### Crystals of space group Pna2_1: minimum direct gaps

For 20 crystals of space group Pna2_1, the table reports the minimum direct gaps. These are calculated values: GPAW 26.7.0 was used with HSE06@PBE throughout. The calculations use structures that had first been relaxed with PBE. The mean atomic mass needs no calculation. It is given by the formula of each crystal.

<table>
<tr><th>crystal</th><th>minimum direct gap (eV)</th><th>mean atomic mass (u)</th></tr>
<tr><td>CdSb2</td><td>1.0</td><td>118.6</td></tr>
<tr><td>CdAs2</td><td>1.3</td><td>87.4</td></tr>
<tr><td>MgSiSb2</td><td>1.5</td><td>74.0</td></tr>
<tr><td>CdP2</td><td>2.3</td><td>58.1</td></tr>
<tr><td>MgSiAs2</td><td>2.2</td><td>50.6</td></tr>
<tr><td>SnO2</td><td>3.7</td><td>50.2</td></tr>
<tr><td>LiInS2</td><td>3.1</td><td>46.5</td></tr>
<tr><td>InAlN2</td><td>2.6</td><td>42.5</td></tr>
<tr><td>RbAlO2</td><td>5.4</td><td>36.1</td></tr>
<tr><td>GeO2</td><td>5.4</td><td>34.9</td></tr>
<tr><td>MgGeN2</td><td>3.9</td><td>31.2</td></tr>
<tr><td>ZnSiN2</td><td>5.0</td><td>30.4</td></tr>
<tr><td>MgSiP2</td><td>2.7</td><td>28.6</td></tr>
<tr><td>LiGaO2</td><td>4.8</td><td>27.2</td></tr>
<tr><td>LiP5</td><td>2.1</td><td>27.0</td></tr>
<tr><td>NaAlO2</td><td>5.5</td><td>20.5</td></tr>
<tr><td>Al2O3</td><td>6.7</td><td>20.4</td></tr>
<tr><td>MgSiN2</td><td>5.8</td><td>20.1</td></tr>
<tr><td>SiO2</td><td>7.5</td><td>20.0</td></tr>
<tr><td>CO2</td><td>10.4</td><td>14.7</td></tr>
</table>

The largest minimum direct gap in the table belongs to CO2, at 10.4 eV. The smallest belongs to CdSb2, at 1.0 eV. Looking at the mean atomic mass and the minimum direct gap side by side, one tends to fall as the other rises. Not every pair follows the trend. SnO2, whose mean atomic mass is higher than that of LiP5 (50.2 u versus 27.0 u), has a minimum direct gap of 3.7 eV, which is larger than the 2.1 eV found for LiP5. The mean minimum direct gap is 6.2 eV for the 8 crystals that contain oxygen and 2.8 eV for all the others. The minimum direct gap decreases step by step along CO2 10.4 eV, SiO2 7.5 eV, GeO2 5.4 eV, SnO2 3.7 eV, where one element is exchanged for the one below it in the same group.